Below are 9 crystals that contain niobium. For each one, the table shows the shear modulus, volume per atom and bulk modulus that come out of our r2SCAN calculations in the unnamed code.

| crystal | shear modulus (GPa) | volume per atom (Å³) | bulk modulus (GPa) |
|---|---|---|---|
| NbN (WC type) | 226 | 10.9 | 331.63 |
| Ta3Nb (Fm-3m) | 57 | 18.1 | 195.22 |
| Nb4CN3 (Pm-3m) | 173 | 10.9 | 321.79 |
| Nb3Si (Pm-3n) | 79 | 16.6 | 188.53 |
| LaNbSi2O8 (I-4m2) | 68 | 11.9 | 187.75 |
| Ta4NbN5 (P-6m2) | 254 | 10.8 | 355.00 |
| BaNbS3 (P6_3/mmc) | 12 | 23.7 | 53.00 |
| NbO (Pm-3m) | 159 | 12.5 | 259.93 |
| TaNbN2 (P-3m1) | 224 | 10.8 | 346.37 |

The 4 crystals that contain nitrogen have a mean volume per atom of 10.9 Å³, and the others have one of 16.6 Å³. The table shows a clear tendency. Crystals whose volume per atom is larger mostly have a shear modulus that is lower. NbN breaks this: its volume per atom is 10.9 Å³ against 10.8 Å³ for TaNbN2, so it has the larger volume per atom, yet its shear modulus of 226 GPa is higher than the 224 GPa of TaNbN2.